Crystals that contain magnesium: volume per atom and elastic constant C12

For 17 crystals that contain magnesium, we calculated volume per atom and elastic constant C12 with PBEsol, using VASP 6.6.1. The results are given in the following table.

| crystal | volume per atom (Å³) | C12 (GPa) |
|---|---|---|
| BaMgSi (P4/nmm) | 27.213 | 10.84 |
| Mg5HgO6 (P4/mmm) | 10.556 | 86.63 |
| MgAgBi (half-Heusler) | 24.327 | 51.97 |
| Mg3In (P6_3/mmc) | 22.035 | 32.73 |
| SrMg2N2 (P4mm) | 16.207 | 14.18 |
| Mg6SbPN2 (P4/mmm) | 15.318 | 51.34 |
| LiMg2Pt (Heusler) | 16.121 | 63.48 |
| BaMg2Tl (Heusler) | 27.758 | 18.61 |
| MgAl4PbO8 (F-43m) | 10.730 | 143.95 |
| MgZnS2 (R3m) | 20.842 | 49.49 |
| BaMg2Si2 (I4/mmm) | 23.217 | 22.09 |
| Mg5ZnS6 (P4/mmm) | 17.106 | 44.49 |
| MgCdSe2 (R3m) | 27.174 | 40.34 |
| Mg2HgO3 (I4/mmm) | 11.500 | 96.31 |
| CsRbMgSe2 (P-4m2) | 34.541 | 23.93 |
| BaMgGa3 (I-4m2) | 22.999 | 34.06 |
| Mg2AuAs (Heusler) | 18.288 | 47.25 |

Among these crystals, CsRbMgSe2 has the largest volume per atom (34.541 Å³), while Mg5HgO6 has the smallest (10.556 Å³). When the crystals are compared pairwise, the one with the higher elastic constant C12 mostly has the smaller volume per atom. Not every pair follows the rule. For MgAgBi the elastic constant C12 is 51.97 GPa and for SrMg2N2 it is 14.18 GPa, yet the volume per atom of MgAgBi (24.327 Å³) is larger than that of SrMg2N2 (16.207 Å³).